# Point defects in crystals that contain sulfur: outward shift of the neighbours and gap between filled and empty levels

We calculated the outward shift of the neighbours and gap between filled and empty levels of 20 point defects in crystals that contain sulfur with PBE, using GPAW. The results are listed below.

```
crystal     crystal structure                                                                                defect  mean outward shift of neighbours (Å)  gap between filled and empty levels (eV)
Ga2CS                    P3m1    Ga vacancy (3-fold site), +2% biaxial strain in the (0001) plane, cell of 35 atoms                                  0.38                                      0.00
Ge7Te4SeS2                 Cm                                            Ge vacancy (site 3 of 7), cell of 41 atoms                                  0.30                                      0.00
Zn3CdS4                  P3m1                                      Cd-on-S antisite (site 1 of 4), cell of 32 atoms                                  0.22                                      0.12
Ge3TeSeS                   Cm         Te-on-S antisite, −1.5% biaxial strain in the (11-20) plane, cell of 24 atoms                                  0.19                                      0.32
Cs2Na2TeS                P4mm                                                    Te-on-S antisite, cell of 24 atoms                                  0.16                                      2.11
PbSnS2                   R-3m                                                          Sn vacancy, cell of 27 atoms                                  0.16                                      0.00
InCuGeS4                  I-4                                                    S-on-Ge antisite, cell of 35 atoms                                  0.11                                      0.69
MnGa2S4                   I-4                                            Ga vacancy (site 1 of 2), cell of 34 atoms                                  0.11                                      0.00
ZnAlInS4                  R3m                                                   In-on-Zn antisite, cell of 28 atoms                                  0.10                                      0.00
CsGaS2                   C2/c                                                          Cs vacancy, cell of 31 atoms                                  0.10                                      0.00
LiYS2                    R-3m                                                          Li vacancy, cell of 27 atoms                                  0.07                                      0.00
Ga2Cu2Se3S                 C2                                            Se vacancy (site 1 of 2), cell of 31 atoms                                  0.05                                      0.45
Zn2HgS3                P6_3mc                                            Zn vacancy (site 1 of 2), cell of 35 atoms                                  0.02                                      0.00
Mo3Se2S4                    –                                             S-on-Se antisite, sheet, cell of 36 atoms                                 −0.01                                      1.57
Zn2TeS                  P-4m2                                                          Te vacancy, cell of 31 atoms                                 −0.12                                      1.27
Zn3SeS2                    Cm  S vacancy (site 1 of 2), +1.2% biaxial strain in the (11-20) plane, cell of 23 atoms                                 −0.16                                      1.19
Cd2HgSeS2                P3m1                Se vacancy, +1.6% biaxial strain in the (0001) plane, cell of 23 atoms                                 −0.16                                      1.00
Cd4Hg2Se5S               P3m1                                            Cd vacancy (site 4 of 4), cell of 35 atoms                                 −0.17                                      0.00
Cd3TeSeS                 P3m1                                  Cd vacancy (next to 3 Se and 1 Te), cell of 23 atoms                                 −0.18                                      0.00
ZnHgS2                   P3m1                                                   Zn-on-Hg antisite, cell of 36 atoms                                 −0.18                                      0.53
```

The 4 crystals that contain mercury have a mean outward shift of the neighbours of −0.12 Å, the others a mean of 0.09 Å. Knowing the gap between filled and empty levels of a crystal in this table tells little about its outward shift of the neighbours.